### Calculated mean nearest-neighbour distance, effective electron mass and band gap for crystals that contain bromine

What follows is a table of mean nearest-neighbour distance, effective electron mass and band gap for 8 crystals that contain bromine, computed with PBEsol in VASP 6.6.1.

```
crystal,mean nearest-neighbour distance (Å),electron mass (mₑ),band gap (eV)
K2ScTlBr6 (Fm-3m),2.9479,1.0,2.7
RbZnBr3 (P6_3/mmc),2.8161,0.7,3.0
Ba2IBrF2 (P4mm),2.9274,0.5,4.2
K5Br2Cl3 (R-3m),3.1649,0.4,4.5
K3NaBr2O (I4mm),2.6035,0.4,1.0
RbKAl2Br8 (Cmmm),2.6961,0.3,2.2
CsCdBr3 (P6_3/mmc),2.9773,0.3,2.8
CuAg3Br4 (P-43m),2.5113,0.1,0.5
```

The band gap ranges from 0.5 eV for CuAg3Br4 up to 4.5 eV for K5Br2Cl3. As a rough guide, the crystals whose band gap is larger are mostly also the ones whose mean nearest-neighbour distance is larger. The tendency does not hold for RbZnBr3 and K2ScTlBr6. Although RbZnBr3 has a larger band gap (3.0 eV against 2.7 eV), its mean nearest-neighbour distance (2.8161 Å) is smaller than that of K2ScTlBr6 (2.9479 Å).